The mean nearest-neighbour distance and effective electron mass below were calculated for 9 crystals that contain magnesium with LDA, using CP2K.

| crystal | mean nearest-neighbour distance (Å) | electron mass (mₑ) |
|---|---|---|
| MgHgS2 (P-4m2) | 2.463 | 0.125 |
| MgSb2O6 (C2/m) | 1.943 | 0.241 |
| RbMgF3 (cubic perovskite) | 2.172 | 0.436 |
| Mg5Te2Se2S (Imm2) | 2.586 | 0.179 |
| Mg2ZnCd2Te5 (R3m) | 2.728 | 0.095 |
| Mg2ZnCdTe4 (Cm) | 2.698 | 0.119 |
| MgZnCdO3 (Cm) | 1.991 | 0.163 |
| Mg2SeS (Cm) | 2.476 | 0.206 |
| MgCdSe2 (P-4m2) | 2.576 | 0.115 |

As mean nearest-neighbour distance rises, effective electron mass mostly falls. Mg5Te2Se2S and MgHgS2 break the pattern. The mean nearest-neighbour distance of Mg5Te2Se2S is larger (2.586 Å against 2.463 Å), but its effective electron mass is larger (0.179 mₑ against 0.125 mₑ). Of all entries, Mg2ZnCd2Te5 has the largest mean nearest-neighbour distance (2.728 Å) and MgSb2O6 the smallest (1.943 Å).